The table below lists the lattice parameter a and elastic constant C33 of 9 crystals of space group P3m1 that contain carbon, calculated with PET-OMat-S in UPET 0.3.1.

<table>
<tr><th>crystal</th><th>a (Å)</th><th>C33 (GPa)</th></tr>
<tr><td>TiTaVC3</td><td>3.0762</td><td>483.0</td></tr>
<tr><td>HfMo2CN2</td><td>3.1042</td><td>381.4</td></tr>
<tr><td>TiSi4C5</td><td>3.1308</td><td>451.1</td></tr>
<tr><td>Hf3Al2W3C4</td><td>3.1483</td><td>303.2</td></tr>
<tr><td>ZrSi5C6</td><td>3.1633</td><td>449.6</td></tr>
<tr><td>HfSi3C4</td><td>3.2109</td><td>411.6</td></tr>
<tr><td>TaGeC2</td><td>3.3146</td><td>345.0</td></tr>
<tr><td>WSnC2</td><td>3.4655</td><td>190.2</td></tr>
<tr><td>Ge7C</td><td>3.8833</td><td>163.7</td></tr>
</table>

The data suggest an inverse link between elastic constant C33 and lattice parameter a, in the sense that a smaller lattice parameter a is mostly found together with a higher elastic constant C33. Against this tendency, ZrSi5C6 has a higher elastic constant C33 than HfMo2CN2 (449.6 GPa and 381.4 GPa) but a larger lattice parameter a (3.1633 Å and 3.1042 Å). A comparison of group means shows that the 3 crystals that contain silicon average 437.4 GPa in elastic constant C33, and the others 311.1 GPa. The highest elastic constant C33 in the table belongs to TiTaVC3 (483.0 GPa), whereas the lowest elastic constant C33 is found for Ge7C (163.7 GPa).